We calculate the substitution energy and distance to the site's neighbours of 10 lead-doped crystals. We use PBE and run the calculations in GPAW. The table below shows the results.

| crystal | crystal structure | defect | substitution energy (eV) | mean distance to neighbours (Å) |
|---|---|---|---|---|
| GaInAs2 | R3m | Pb-doped, cell of 28 atoms | 1.1 | 2.818 |
| In2Ge2O7 | Fd-3m | Pb-doped, cell of 44 atoms | 2.0 | 2.288 |
| GaInS3 | Cm | Pb-doped, cell of 30 atoms | 1.5 | 2.663 |
| Al2CdTe4 | I-4 | Pb-doped, cell of 35 atoms | 1.3 | 3.026 |
| Al2InAs3 | P3m1 | Pb-doped, −1% biaxial strain in the (0001) plane, cell of 24 atoms | 1.9 | 2.757 |
| GaIn3As4 | R3m | Pb-doped, cell of 32 atoms | 1.0 | 2.803 |
| SiSnC2 | I-42d | Pb-doped, cell of 32 atoms | 1.4 | 2.262 |
| AuPtSn4 | R-3m | Pb-doped, cell of 24 atoms | 0.3 | 3.183 |
| Al3Ag | C2/m | Pb-doped, cell of 36 atoms | 1.1 | 3.034 |
| GaCd2CuSe4 | I-42m | Pb-doped, cell of 32 atoms | 1.1 | 2.814 |

The substitution energy and the distance to the site's neighbours tend to move in opposite directions. A higher substitution energy usually goes with a smaller distance to the site's neighbours. Pb-doped GaIn3As4 has a substitution energy of 1.0 eV and a distance to the site's neighbours of 2.803 Å. Pb-doped Al2CdTe4 has a higher substitution energy, 1.3 eV. Its distance to the site's neighbours, 3.026 Å, is nonetheless larger. This pair goes against the trend. Pb-doped Al2InAs3 and Pb-doped SiSnC2 also break the trend. Pb-doped Al2InAs3 has the higher substitution energy, 1.9 eV against 1.4 eV. Yet its distance to the site's neighbours is larger than that of Pb-doped SiSnC2, 2.757 Å against 2.262 Å. Pb-doped SiSnC2 shows the smallest distance to the site's neighbours, 2.262 Å. Pb-doped AuPtSn4 shows the largest, 3.183 Å.